Calculated formation energy, mean nearest-neighbour distance and density of states near the Fermi level of crystals that contain iron

Below are the formation energy, mean nearest-neighbour distance and density of states near the Fermi level of 10 crystals that contain iron. These were computed, not measured. We used r2SCAN+rVV10 as run in the unnamed code. We did not calculate the mean atomic mass. We read it off the chemical formula.

```
crystal	structure	formation energy (eV/atom)	mean atomic mass (u)	mean nearest-neighbour distance (Å)	DOS within 0.2 eV of the Fermi level (states/eV per atom)
Sr2TiFeO6	P4/mmm	-2.9341	37.49	2.0675	0.09
SrYFe2O5	P4/mmm	-2.5707	40.91	2.0890	0.24
SrLaFe2O5	P4/mmm	-2.5425	46.47	2.1166	0.24
In2FeF4	I4/mmm	-1.9331	51.64	2.2458	0.55
TaFeSe4	Cm	-0.5400	92.11	2.4416	0.24
Fe2NiPt5	I4/mmm	-0.2789	143.22	2.6959	0.64
V7Fe	I4/mmm	-0.0433	51.55	2.5232	1.06
Fe2SeS	P-6m2	-0.0389	55.68	2.3346	0.86
Nb2Fe3Mo	R-3m	0.2059	74.88	2.5227	1.24
Cr3Fe3Ir2	P-6m2	0.2510	88.50	2.4527	0.98
```

The density of states near the Fermi level was highest for Nb2Fe3Mo (1.24 states/eV per atom) and lowest for Sr2TiFeO6 (0.09 states/eV per atom). Density of states near the Fermi level and formation energy tended to rise together. A higher density of states near the Fermi level usually came with a higher formation energy. The tendency failed for In2FeF4 and TaFeSe4. In2FeF4 had a higher density of states near the Fermi level (0.55 states/eV per atom against 0.24 states/eV per atom). But its formation energy of −1.9331 eV/atom was lower than the −0.5400 eV/atom of TaFeSe4. Among the crystals that contain oxygen, 3 in all, the density of states near the Fermi level averaged 0.19 states/eV per atom. The remaining crystals averaged 0.80 states/eV per atom.